**Computed elastic constant C33 and formation energy across crystals that contain aluminium**

The table below lists the elastic constant C33 and formation energy of 9 crystals that contain aluminium, all calculated with PET-OMat-S in UPET 0.3.1.

```
crystal      structure  C33 (GPa)  formation energy (eV/atom)
Zr3Nb2Al           R32     174.53                        0.03
Al4Pt3Ir            R3     286.50                       −0.99
TiAl6W          P4/mmm     254.66                       −0.28
ScAlP2             R3m     130.45                       −0.74
Al3Sb2As         P-4m2      82.11                       −0.23
Sc3Al3Ga2Ru      P-62m     134.75                       −0.65
TiAl2W          P4/mmm     238.45                       −0.15
AlCo4Ni2Pt        R-3m     351.27                       −0.05
AlGa2BSb4          R3m     112.17                        0.11
```

For this set of crystals, the elastic constant C33 neither rises nor falls in any recognisable way with the formation energy. The formation energy ranges from −0.99 eV/atom for Al4Pt3Ir up to 0.11 eV/atom for AlGa2BSb4.